### Calculated density of states near the Fermi level, volume per atom and formation energy of crystals of space group I4/mmm

The table lists the density of states near the Fermi level, volume per atom and formation energy of 11 crystals of space group I4/mmm, which I calculated with PBEsol in the unnamed plane-wave code.

```json
[
  {"crystal": "TlCu2Te2", "DOS within 0.2 eV of the Fermi level (states/eV per atom)": 0.32, "volume per atom (Å³)": 23.50, "formation energy (eV/atom)": -0.12},
  {"crystal": "GaSe", "DOS within 0.2 eV of the Fermi level (states/eV per atom)": 0.22, "volume per atom (Å³)": 19.91, "formation energy (eV/atom)": -0.40},
  {"crystal": "InAu3Sb2", "DOS within 0.2 eV of the Fermi level (states/eV per atom)": 0.43, "volume per atom (Å³)": 22.52, "formation energy (eV/atom)": -0.08},
  {"crystal": "Co2Si2Ge", "DOS within 0.2 eV of the Fermi level (states/eV per atom)": 0.70, "volume per atom (Å³)": 13.58, "formation energy (eV/atom)": -0.12},
  {"crystal": "YAg2P2", "DOS within 0.2 eV of the Fermi level (states/eV per atom)": 0.38, "volume per atom (Å³)": 17.86, "formation energy (eV/atom)": -0.51},
  {"crystal": "Bi2TeO2", "DOS within 0.2 eV of the Fermi level (states/eV per atom)": 0.04, "volume per atom (Å³)": 19.88, "formation energy (eV/atom)": -0.95},
  {"crystal": "ZrAl3", "DOS within 0.2 eV of the Fermi level (states/eV per atom)": 0.27, "volume per atom (Å³)": 17.05, "formation energy (eV/atom)": -0.51},
  {"crystal": "LaMg2Zn2", "DOS within 0.2 eV of the Fermi level (states/eV per atom)": 0.86, "volume per atom (Å³)": 22.32, "formation energy (eV/atom)": -0.21},
  {"crystal": "AlPd7", "DOS within 0.2 eV of the Fermi level (states/eV per atom)": 1.11, "volume per atom (Å³)": 14.37, "formation energy (eV/atom)": -0.34},
  {"crystal": "V2O5", "DOS within 0.2 eV of the Fermi level (states/eV per atom)": 0.30, "volume per atom (Å³)": 15.16, "formation energy (eV/atom)": -2.15},
  {"crystal": "Ru2Mo", "DOS within 0.2 eV of the Fermi level (states/eV per atom)": 1.26, "volume per atom (Å³)": 14.05, "formation energy (eV/atom)": 0.11}
]
```

Of all entries, Ru2Mo shows the highest density of states near the Fermi level, at 1.26 states/eV per atom, while the lowest density of states near the Fermi level belongs to Bi2TeO2, at 0.04 states/eV per atom. Broadly, the formation energy rises with the density of states near the Fermi level across the table, though not in every case. Compared with InAu3Sb2, AlPd7 has a higher density of states near the Fermi level (1.11 states/eV per atom against 0.43 states/eV per atom) and still a formation energy that is lower (-0.34 eV/atom against -0.08 eV/atom).